# Computed distance to the site's neighbours, maximum atomic spin moment and substitution energy of iron-doped crystals that contain nickel

All values in this table were calculated with PBEsol, using the unnamed plane-wave code. It covers the distance to the site's neighbours, maximum atomic spin moment and substitution energy of 16 iron-doped crystals that contain nickel.

| crystal | crystal structure | defect | mean distance to neighbours (Å) | max. spin moment of an atom (μB) | substitution energy (eV) |
|---|---|---|---|---|---|
| Co3NiB2 | Cmmm | Fe-doped, cell of 36 atoms | 2.436 | 1.90 | -0.189 |
| CaZnNiP2 | I-4m2 | Fe-doped, cell of 25 atoms | 2.278 | 1.12 | 0.289 |
| Al3NiCuPt | R3m | Fe-doped, cell of 24 atoms | 2.715 | 2.74 | 0.591 |
| Ni4CuAuSn2 | R-3m | Fe-doped, cell of 32 atoms | 2.804 | 2.16 | 0.736 |
| NiMoO4 | P2/c | Fe-doped, cell of 24 atoms | 2.007 | 3.58 | -0.873 |
| Ni9Sn2Sb | P4/mmm | Fe-doped, cell of 48 atoms | 2.603 | 2.03 | 0.666 |
| NbNi3 | Pmmn | Fe-doped, cell of 32 atoms | 2.522 | 2.75 | 1.493 |
| Ni | fcc | Fe-doped, cell of 27 atoms | 2.445 | 2.73 | -0.410 |
| Ni8Ge | I4/mmm | Fe-doped, cell of 27 atoms | 2.461 | 2.69 | -0.158 |
| Ni2SiO4 | spinel | Fe-doped, cell of 28 atoms | 2.075 | 3.60 | -0.504 |
| CoNiB | Ima2 | Fe-doped, cell of 24 atoms | 2.439 | 1.93 | -0.062 |
| Ti3Ni13 | P-6m2 | Fe-doped, cell of 48 atoms | 2.508 | 1.91 | 0.694 |
| Ni3Pt | Cu3Au type | Fe-doped, cell of 32 atoms | 2.544 | 2.87 | -0.391 |
| TaNi5 | F-43m | Fe-doped, cell of 24 atoms | 2.731 | 2.63 | 0.574 |
| In2Ni3Se2 | R-3m | Fe-doped, cell of 28 atoms | 2.272 | 1.70 | 0.553 |
| Al4CoNi3 | P4/mmm | Fe-doped, cell of 64 atoms | 2.458 | 0.50 | 0.297 |

A higher substitution energy mostly went together with a larger distance to the site's neighbours. Fe-doped In2Ni3Se2 and Fe-doped Ni3Pt went against this trend. Fe-doped In2Ni3Se2 had the higher substitution energy of the two (0.553 eV against -0.391 eV), yet its distance to the site's neighbours was smaller: 2.272 Å against 2.544 Å. The highest substitution energy in the table belonged to Fe-doped NbNi3, at 1.493 eV, and the lowest to Fe-doped NiMoO4, at -0.873 eV.